Calculations with PBEsol+D3 in PySCF gave the minimum direct gap, effective electron mass and effective hole mass of the 6 crystals of two elements listed here. Structural relaxation had been done earlier with PBEsol, and those structures were used as input.

\begin{tabular}{lrrrr}
\hline
crystal & structure & minimum direct gap (eV) & electron mass (mₑ) & hole mass (mₑ) \\
\hline
BaCl2 & fluorite & 5.6 & 0.377 & 1.072 \\
CdTe & zinc blende & 0.6 & 0.050 & 0.127 \\
MgO & rock salt & 4.5 & 0.328 & 0.847 \\
AlN & wurtzite & 4.1 & 0.302 & 0.643 \\
CaS & rock salt & 3.1 & 0.375 & 0.457 \\
GaN & wurtzite & 1.8 & 0.163 & 0.424 \\
\hline
\end{tabular}

At 5.6 eV, BaCl2 showed the largest minimum direct gap of the table. CdTe showed the smallest minimum direct gap, at 0.6 eV. Without exception, the crystals stood in the same order by effective hole mass as by minimum direct gap.